Point defects in crystals that contain selenium: density of states near the Fermi level, change in volume per atom, substitution energy and distance to the site's neighbours

The table below lists the density of states near the Fermi level, change in volume per atom, substitution energy and distance to the site's neighbours of 6 point defects in crystals that contain selenium, all calculated with r2SCAN in VASP.

| crystal | crystal structure | defect | DOS within 0.4 eV of the Fermi level (states/eV per atom) | change in volume (%) | substitution energy (eV) | mean distance to neighbours (Å) |
|---|---|---|---|---|---|---|
| CdSnSe2 | P4/mmm | In-doped, cell of 32 atoms | 0.2 | 0.72 | 0.091 | 3.05 |
| Zr2As3Se | P4mm | Br-doped, cell of 24 atoms | 0.2 | 0.76 | 0.870 | 2.93 |
| InAgSe2 | R-3m | Pb-doped, cell of 28 atoms | 0.4 | 1.05 | 0.377 | 3.00 |
| CuRh2Se4 | spinel | Ti-doped, cell of 28 atoms | 0.4 | 0.17 | -2.534 | 2.56 |
| In2TeSe | R-3m | P-doped, cell of 28 atoms | 0.4 | -1.61 | 0.647 | 2.81 |
| Bi2SbSe3 | P-3m1 | Ge-doped, cell of 24 atoms | 0.5 | -1.02 | 0.038 | 2.91 |

The change in volume per atom ranges from -1.61 % for P-doped In2TeSe up to 1.05 % for Pb-doped InAgSe2. As a rule of thumb, a larger distance to the site's neighbours goes with a larger change in volume per atom in this table, with some exceptions. One exception: In-doped CdSnSe2 has a larger distance to the site's neighbours than Br-doped Zr2As3Se (3.05 Å against 2.93 Å), while its change in volume per atom is smaller (0.72 % against 0.76 %). We consider neutral defects only, with energies for atoms exchanged with the pure elements.